**Table of band gap, density and Fermi velocity for crystals that contain fluorine**

I ran PBE+D3(BJ) calculations in VASP 6.6.1 for 11 crystals that contain fluorine and collected their band gap, density and Fermi velocity in the table below.

\begin{tabular}{lrrrr}
\hline
crystal & structure & band gap (eV) & density (g/cm³) & mean Fermi velocity (×10⁵ m/s) \\
\hline
KCuF2 & P4/mmm & 0.00 & 3.822 & 1.58 \\
CdHgAsF & P-6m2 & 0.00 & 7.258 & 5.87 \\
CdHgSbF & P-6m2 & 0.00 & 7.020 & 6.01 \\
TaAsF & P3m1 & 0.00 & 9.362 & 7.14 \\
CdHgBiF & P-6m2 & 0.00 & 7.713 & 6.06 \\
NaCuF2 & P4/mmm & 0.00 & 4.340 & 1.83 \\
YAgNF & P3m1 & 0.00 & 5.703 & 2.59 \\
InAuNF & R3m & 0.00 & 9.311 & 1.85 \\
ZrF & R-3m & 0.00 & 5.522 & 2.43 \\
LiCuF2 & P4/mmm & 0.00 & 4.276 & 2.03 \\
CuAgF2 & P4/mmm & 0.00 & 6.394 & 1.74 \\
\hline
\end{tabular}

I find the highest density for TaAsF, 9.362 g/cm³, and the lowest density for KCuF2, 3.822 g/cm³. Crystals with a higher density tend to have a higher Fermi velocity as well, though not in every case. I find that InAuNF and CdHgSbF break the tendency. InAuNF has the higher density (9.311 g/cm³ to 7.020 g/cm³), while its Fermi velocity, 1.85 ×10⁵ m/s, is lower than that of CdHgSbF, 6.01 ×10⁵ m/s. Mean density: 4.708 g/cm³ for the 4 crystals that contain copper, 7.413 g/cm³ for the others.